# Overview of band gap and mean nearest-neighbour distance for crystals that contain oxygen

I've put the band gap and mean nearest-neighbour distance of 9 crystals that contain oxygen into the table below. The figures come from r2SCAN+SOC calculations run in the unnamed code. I worked out the mean atomic mass from each formula, so it isn't a product of the calculations.

```json
[
  {"crystal": "ZnCdO2 (Cm)", "band gap (eV)": 0.46, "mean nearest-neighbour distance (Å)": 2.02, "mean atomic mass (u)": 52.45},
  {"crystal": "LaAlO3 (R-3c)", "band gap (eV)": 4.39, "mean nearest-neighbour distance (Å)": 2.03, "mean atomic mass (u)": 42.78},
  {"crystal": "Ba2TiSnO6 (Fm-3m)", "band gap (eV)": 3.41, "mean nearest-neighbour distance (Å)": 2.17, "mean atomic mass (u)": 53.72},
  {"crystal": "ZnCd5O6 (P31m)", "band gap (eV)": 0.21, "mean nearest-neighbour distance (Å)": 2.10, "mean atomic mass (u)": 60.29},
  {"crystal": "La2O3 (P-3m1)", "band gap (eV)": 4.21, "mean nearest-neighbour distance (Å)": 2.44, "mean atomic mass (u)": 65.16},
  {"crystal": "BaSnO3 (cubic perovskite)", "band gap (eV)": 1.57, "mean nearest-neighbour distance (Å)": 2.24, "mean atomic mass (u)": 60.81},
  {"crystal": "BaTiO3 (P4mm)", "band gap (eV)": 2.23, "mean nearest-neighbour distance (Å)": 2.08, "mean atomic mass (u)": 46.64},
  {"crystal": "ZnO (wurtzite)", "band gap (eV)": 1.22, "mean nearest-neighbour distance (Å)": 1.97, "mean atomic mass (u)": 40.69},
  {"crystal": "CdO (wurtzite)", "band gap (eV)": 0.15, "mean nearest-neighbour distance (Å)": 2.19, "mean atomic mass (u)": 64.20}
]
```

There is no obvious link between the mean atomic mass and the band gap here. The band gap is largest for LaAlO3, at 4.39 eV, and smallest for CdO, at 0.15 eV.